Single layers: in-plane Young's modulus and density of states near the Fermi level

This table collects in-plane Young's modulus and density of states near the Fermi level for 8 single layers, each calculated with r2SCAN+SOC in the unnamed code.

```
crystal	in-plane Young's modulus (N/m)	DOS within 0.2 eV of the Fermi level (states/eV per atom)
NbSeS	90.71	0.91
TaSeS	105.18	0.70
NbWTe4	70.69	0.59
TaS2	96.28	0.53
NbWSe4	100.23	0.48
WSn3SeS7	67.07	0.33
ZrSnTe4	34.62	0.29
ZrSnSe4	52.76	0.12
```

Crystals with a higher in-plane Young's modulus mostly have a higher density of states near the Fermi level as well. The trend does not hold for NbWSe4 and NbSeS. Although the in-plane Young's modulus of NbWSe4 is higher (100.23 N/m versus 90.71 N/m), its density of states near the Fermi level is lower (0.48 states/eV per atom versus 0.91 states/eV per atom). The 3 crystals that contain tin have a mean in-plane Young's modulus of 51.48 N/m, the others one of 92.62 N/m. The in-plane Young's modulus is highest for TaSeS and lowest for ZrSnTe4, at 105.18 N/m and 34.62 N/m respectively.